Shown below are 16 aluminium vacancies with their defect formation energy, maximum gap near the Fermi level, maximum shift of a host atom and maximum atomic spin moment. All values were calculated with PBE using VASP.

| crystal | crystal structure | defect | defect formation energy (eV) | max. gap near the Fermi level (eV) | max. shift of a host atom (Å) | max. spin moment of an atom (μB) |
|---|---|---|---|---|---|---|
| LuAl3O6 | Cm | Al vacancy (site 2 of 3), cell of 29 atoms | 11.744 | 3.572 | 0.843 | 0.5 |
| LaYAl2O6 | R32 | Al vacancy, cell of 39 atoms | 11.596 | 4.461 | 0.608 | 0.4 |
| Ca4Al6SO12 | I-43m | Al vacancy, cell of 45 atoms | 12.617 | 3.408 | 0.561 | 0.5 |
| Al4PN3 | Pm | Al vacancy (site 1 of 4), +1.5% biaxial strain in the (001) plane, cell of 31 atoms | 2.957 | 1.332 | 0.556 | 0.2 |
| Al6PN5 | Cm | Al vacancy (site 2 of 6), cell of 35 atoms | 1.907 | 1.143 | 0.550 | 0.4 |
| YAl3Ga2N6 | Cm | Al vacancy (site 3 of 3), cell of 35 atoms | 8.415 | 1.467 | 0.404 | 0.5 |
| Al2SiO5 | Pnnm | Al vacancy (6-fold site), cell of 31 atoms | 11.907 | 4.201 | 0.389 | 0.6 |
| AlGa2N3 | P3m1 | Al vacancy (site 1 of 2), cell of 35 atoms | 8.704 | 1.481 | 0.291 | 0.5 |
| Al3Ga2InN6 | Cm | Al vacancy (site 2 of 3), cell of 23 atoms | 8.776 | 0.941 | 0.248 | 0.5 |
| Al5GaN6 | R3 | Al vacancy (site 3 of 3), cell of 47 atoms | 9.072 | 2.782 | 0.234 | 0.4 |
| CrAl3O6 | R3 | Al vacancy (site 1 of 3), cell of 39 atoms | 7.050 | 1.239 | 0.229 | 2.2 |
| Al2O3 | R-3 | Al vacancy (site 3 of 3), cell of 39 atoms | 10.832 | 5.232 | 0.188 | 0.4 |
| Al3Ga2InP6 | P31m | Al vacancy, cell of 35 atoms | 4.906 | 1.342 | 0.184 | 0.2 |
| AlGaCu2O4 | P-3m1 | Al vacancy, cell of 31 atoms | 9.160 | 0.830 | 0.171 | 0.2 |
| LaAlO3 | I4/mcm | Al vacancy, cell of 39 atoms | 11.715 | 3.535 | 0.168 | 0.2 |
| AlF3 | ReO3 type | Al vacancy, cell of 31 atoms | 17.553 | 7.146 | 0.022 | 0.4 |

Among these crystals, the defect formation energy is highest for the Al vacancy in AlF3 and lowest for the Al vacancy in Al6PN5, at 17.553 eV and 1.907 eV respectively. On the whole, the maximum gap near the Fermi level and the defect formation energy rise together: where the maximum gap near the Fermi level is larger, the defect formation energy is mostly higher too. One counterexample is the Al vacancy in Al2O3, whose maximum gap near the Fermi level of 5.232 eV is larger than that of the Al vacancy in Ca4Al6SO12 (3.408 eV), although its defect formation energy, 10.832 eV, is lower than the 12.617 eV of the Al vacancy in Ca4Al6SO12. Of the crystals listed, 3 contain phosphorus. Their mean defect formation energy is 3.257 eV, while that of the others is 10.703 eV.